The table lists the density of states near the Fermi level and defect formation energy of 17 point defects in crystals that contain niobium, calculated with r2SCAN in GPAW.

<table>
<tr><th>crystal</th><th>crystal structure</th><th>defect</th><th>DOS within 0.4 eV of the Fermi level (states/eV per atom)</th><th>defect formation energy (eV)</th></tr>
<tr><td>TaNbAl12Mo2</td><td>Pmmm</td><td>Al vacancy (site 1 of 6), cell of 31 atoms</td><td>0.2</td><td>0.207</td></tr>
<tr><td>NbAl10Mo</td><td>R-3</td><td>Mo-on-Nb antisite, cell of 48 atoms</td><td>0.2</td><td>0.014</td></tr>
<tr><td>NbSi2C3</td><td>P3m1</td><td>C-on-Si antisite (site 1 of 2), cell of 24 atoms</td><td>0.3</td><td>3.951</td></tr>
<tr><td>TiTaNbC3</td><td>I4mm</td><td>Ti vacancy, cell of 29 atoms</td><td>0.3</td><td>5.840</td></tr>
<tr><td>NbWSi2C4</td><td>P3m1</td><td>W vacancy, cell of 31 atoms</td><td>0.3</td><td>1.951</td></tr>
<tr><td>TiTaNb2C4</td><td>P2/m</td><td>Ta vacancy, cell of 31 atoms</td><td>0.3</td><td>5.339</td></tr>
<tr><td>NbWC2</td><td>P-6m2</td><td>W vacancy, cell of 31 atoms</td><td>0.3</td><td>2.430</td></tr>
<tr><td>HfTa2NbC4</td><td>Cmmm</td><td>Ta-on-Nb antisite, cell of 32 atoms</td><td>0.3</td><td>-0.132</td></tr>
<tr><td>TiNbC2</td><td>R-3m</td><td>Nb-on-Ti antisite, cell of 28 atoms</td><td>0.3</td><td>0.692</td></tr>
<tr><td>TaNb2C3</td><td>I4/mmm</td><td>C vacancy (next to 5 Nb and 1 Ta), cell of 29 atoms</td><td>0.4</td><td>0.495</td></tr>
<tr><td>Ta3NbSiC3</td><td>Immm</td><td>Si vacancy, cell of 31 atoms</td><td>0.4</td><td>-3.178</td></tr>
<tr><td>NbO</td><td>Pm-3m</td><td>O vacancy, cell of 23 atoms</td><td>0.4</td><td>6.273</td></tr>
<tr><td>NbAlWC</td><td>P-6m2</td><td>Nb-on-W antisite, cell of 32 atoms</td><td>0.4</td><td>-1.323</td></tr>
<tr><td>NbRuO4</td><td>Cmmm</td><td>O vacancy (next to 1 Nb and 2 Ru), cell of 23 atoms</td><td>0.5</td><td>4.241</td></tr>
<tr><td>NbW4</td><td>I4/mmm</td><td>W vacancy (next to 4 Nb and 4 W), cell of 24 atoms</td><td>0.5</td><td>3.645</td></tr>
<tr><td>NbS</td><td>NiAs type</td><td>S vacancy, cell of 35 atoms</td><td>0.6</td><td>0.822</td></tr>
<tr><td>Nb2W3</td><td>I4/mmm</td><td>W vacancy (next to 8 W), cell of 24 atoms</td><td>0.7</td><td>4.773</td></tr>
</table>

With 6.273 eV, the O vacancy in NbO has the highest defect formation energy of all entries, whereas the defect formation energy of the Si vacancy in Ta3NbSiC3, -3.178 eV, is the lowest. Within this set, the defect formation energy gives no useful indication of the density of states near the Fermi level. Among the entries, 3 crystals contain aluminium. Their mean defect formation energy is -0.367 eV, against 2.653 eV for the rest of the table.